Mean nearest-neighbour distance and density of crystals of space group C2/m

The mean nearest-neighbour distance and density given below for 14 crystals of space group C2/m come from calculations with PET-OMat-S in UPET 0.3.1. Unlike the other columns, the mean atomic mass comes straight from the chemical formula and was not calculated.

| crystal | mean nearest-neighbour distance (Å) | mean atomic mass (u) | density (g/cm³) |
|---|---|---|---|
| GaInS3 | 2.362 | 56.14 | 4.12 |
| Mg5Cd2O7 | 2.115 | 32.74 | 4.97 |
| Ge4Sn3Se7 | 2.823 | 85.67 | 5.70 |
| Sn6Te2Se3S | 3.006 | 103.04 | 5.91 |
| Ti4Pb2O9F2 | 2.009 | 46.34 | 5.97 |
| Sn6Te3Se2S | 3.032 | 107.09 | 5.99 |
| Co6Pd | 2.453 | 65.72 | 9.42 |
| Hf2Nb4C3 | 2.212 | 84.96 | 9.44 |
| Ni5Ag2 | 2.486 | 72.74 | 9.48 |
| Ni3Pd2 | 2.537 | 77.78 | 10.16 |
| TaV2WC4 | 2.121 | 64.34 | 10.68 |
| PdBi2 | 2.880 | 174.79 | 11.06 |
| ZrW3N4 | 2.121 | 87.35 | 13.36 |
| TaIr5 | 2.747 | 190.34 | 21.09 |

Sn6Te3Se2S stands out with the largest mean nearest-neighbour distance, 3.032 Å, whereas the smallest value, 2.009 Å, is found for Ti4Pb2O9F2. There is a general tendency for the mean atomic mass to be higher where the mean nearest-neighbour distance is larger. Ni5Ag2 and ZrW3N4 go against this tendency: with a mean nearest-neighbour distance of 2.486 Å, Ni5Ag2 exceeds ZrW3N4 (2.121 Å) in this respect, yet its mean atomic mass, 72.74 u, is lower than that of ZrW3N4, 87.35 u.